For 10 crystals that contain sodium, the minimum direct gap, volume per atom and formation energy given here were computed with vdW-DF-cx, using SIESTA 5.4.2.

| crystal | minimum direct gap (eV) | volume per atom (Å³) | formation energy (eV/atom) |
|---|---|---|---|
| Na2HfSnO4 (Cm) | 0.52 | 15.72 | -2.0679 |
| NaTaS3 (R3c) | 0.90 | 20.88 | -1.2046 |
| Na2NiO2 (Immm) | 0.93 | 12.47 | -1.2956 |
| Rb5NaSe3 (P-62m) | 1.11 | 38.55 | -1.0767 |
| Na4HgP2 (R-3m) | 1.12 | 26.09 | -0.4188 |
| K5NaSe3 (P-62m) | 1.20 | 34.89 | -1.0563 |
| NaBiSe2 (R-3m) | 1.34 | 27.16 | -0.8072 |
| Na2ZnO2 (P2_1/c) | 1.60 | 13.39 | -1.5433 |
| NaLaMgMoO6 (F-43m) | 1.86 | 12.03 | -2.7942 |
| Na3AsS3 (R3c) | 2.27 | 22.20 | -0.9841 |

Of the crystals in the table, Na4HgP2 has the highest formation energy, at -0.4188 eV/atom, and NaLaMgMoO6 has the lowest, at -2.7942 eV/atom. Sorting the table by formation energy shows the volume per atom changing in the same direction in most cases, if not in all. Among the crystals that break the pattern are Na4HgP2 and Rb5NaSe3, where a higher formation energy for Na4HgP2 (-0.4188 eV/atom against -1.0767 eV/atom) goes with a smaller volume per atom (26.09 Å³ against 38.55 Å³).